### Calculated minimum direct gaps of crystals of three elements

The table below lists the minimum direct gaps of 11 crystals of three elements, calculated at the PBEsol level with CP2K. The mean atomic mass requires no calculation, as it is fixed by the chemical formula.

```
crystal         structure  mean atomic mass (u)  minimum direct gap (eV)
CaTiO3   cubic perovskite                 27.19                      2.3
LiYO2            P6_3/mmc                 31.96                      3.3
ZrTiO4              P-4m2                 33.85                      2.4
TiTeO4               Cmmm                 39.91                      0.9
ZrNF               P2_1/c                 41.41                      2.6
TiSn2O6                C2                 42.36                      2.4
NaTaN2               R-3m                 57.99                      2.1
Al4Sb3P             P-43m                 63.02                      0.9
Ba2NF                R-3m                 76.92                      1.0
CdPbSe2            P6_3mc                119.39                      1.1
TlBiTe2              R-3m                167.14                      0.2
```

The minimum direct gap is largest for LiYO2 (3.3 eV) and smallest for TlBiTe2 (0.2 eV). Across the table, the mean atomic mass generally runs opposite to the minimum direct gap: where the minimum direct gap is larger, the mean atomic mass is usually lower. Not all pairs follow the trend. For ZrNF, the minimum direct gap is larger than for CaTiO3 (2.6 eV against 2.3 eV), while the mean atomic mass of ZrNF (41.41 u) is higher than that of CaTiO3 (27.19 u).